Computed distance to the site's neighbours and change in volume per atom for a set of point defects in crystals that contain boron

For 9 point defects in crystals that contain boron, the distance to the site's neighbours and change in volume per atom were calculated with PET-OMat-S using UPET, and the results are gathered in the following table.

| crystal | crystal structure | defect | mean distance to neighbours (Å) | change in volume (%) |
|---|---|---|---|---|
| ZrTaB2 | R-3m | 25% Cl | 2.9520 | 13.2 |
| Al4BAs5 | R3m | Zn-doped, cell of 30 atoms | 2.4411 | -0.2 |
| Zr2BC | R-3m | Nb-doped, cell of 28 atoms | 2.3394 | -1.4 |
| CuBS2 | I-42d | 6.25% Zn | 2.3268 | 0.4 |
| V5SiB2 | I4/mcm | 12.5% Cl | 2.3205 | 1.5 |
| ScBO3 | R-3c | 25% Sn | 2.2744 | 3.7 |
| FeNiB2 | Pmn2_1 | 12.5% Mn | 2.1306 | 0.3 |
| B2TeS2 | I4_1md | As-doped, cell of 30 atoms | 2.1066 | 1.6 |
| Al3BN4 | P-42m | Si-doped, +2.4% biaxial strain in the (001) plane, cell of 32 atoms | 1.7628 | 0.7 |

For the crystals considered here, knowing the distance to the site's neighbours says little about the change in volume per atom, as no consistent relation between them can be seen. The largest change in volume per atom in the table is found for ZrTaB2 with 25% Cl, namely 13.2 %, and the smallest for Nb-doped Zr2BC, namely -1.4 %.